Using LAMMPS, the density and volume per atom were calculated at the rigid-ion Morse level for 16 crystals that contain tin, and the values are summarised in the following table.

| crystal | structure | density (g/cm³) | volume per atom (Å³) |
|---|---|---|---|
| SiSn3O8 | P-4m2 | 2.77 | 25.56 |
| SnSiO4 | P321 | 2.88 | 20.25 |
| GeSn3O8 | R3m | 2.88 | 26.73 |
| SnSiO4 | C2 | 2.94 | 19.87 |
| Ca2TiSnO6 | R3 | 4.43 | 12.86 |
| ZrTiSiSnO8 | I-4m2 | 4.77 | 12.00 |
| Sc2CoSnO6 | P-6m2 | 4.86 | 12.41 |
| ZrSi2SnO8 | Pmmm | 5.22 | 10.44 |
| CaSnO3 | R3m | 5.29 | 12.97 |
| ZrSnO4 | Pmm2 | 6.12 | 12.40 |
| SiGeSn2O8 | Pmmm | 6.19 | 10.42 |
| GeSnO4 | P-4m2 | 6.24 | 11.32 |
| SrSnO3 | Cmcm | 6.33 | 13.34 |
| Zr2GeSnO8 | I-42m | 6.34 | 10.96 |
| Ge3SnO8 | Immm | 6.41 | 10.03 |
| Zr3SnO8 | I-42m | 6.51 | 11.07 |

The density broadly decreases as the volume per atom increases across the table. SrSnO3 and ZrTiSiSnO8 depart from this pattern: with 13.34 Å³ against 12.00 Å³, SrSnO3 has the larger volume per atom, yet its density of 6.33 g/cm³ is higher than the 4.77 g/cm³ found for ZrTiSiSnO8.

The higher density of SrSnO3 compared with ZrTiSiSnO8, despite its larger volume per atom, is explained by its mean atomic mass: 51 u as opposed to 34 u. Another departure from the tendency concerns GeSnO4 and ZrSi2SnO8, with volume per atom values of 11.32 Å³ and 10.44 Å³ and density values of 6.24 g/cm³ and 5.22 g/cm³, respectively, so that the larger volume per atom is here accompanied by the higher density. Its larger volume per atom notwithstanding, GeSnO4 is denser than ZrSi2SnO8. This follows from the heavier average atom in GeSnO4: 43 u, against 33 u. GeSn3O8 shows the largest volume per atom (26.73 Å³) and Ge3SnO8 the smallest (10.03 Å³).